In this exercise we look at 8 films with (010) faces. For each one, the work function and surface energy were calculated with PBEsol, using VASP 6.6.1.

```
crystal          crystal structure    film  work function (eV)  surface energy (J/m²)
Ti2CoPtSi2(010)             P2_1/m   3.7 Å               4.685                  2.433
HfTiW2O8(010)                 Cmmm  10.3 Å               4.675                  1.115
RuTe2(010)                    Pnnm  12.8 Å               4.674                  1.171
W4Mo(010)                     Fmmm   4.5 Å               4.656                  3.355
W3Mo(010)                     Immm   4.5 Å               4.645                  3.314
PtGe2(010)                    Pnnm  15.5 Å               4.630                  1.292
GaInSb2(010)                    Cm  11.3 Å               4.399                  0.386
ZrP2(010)                     Pnma   5.2 Å               4.199                  1.446
```

Reading down the work function column, Ti2CoPtSi2(010) has the largest value at 4.685 eV, and ZrP2(010) has the smallest at 4.199 eV. The work function and the surface energy do not seem to follow each other here in any clear way. The work function alone does not settle the surface energy. For RuTe2(010) and W4Mo(010), the work function is 4.674 eV and 4.656 eV, nearly equal, but the surface energy is 1.171 J/m² and 3.355 J/m².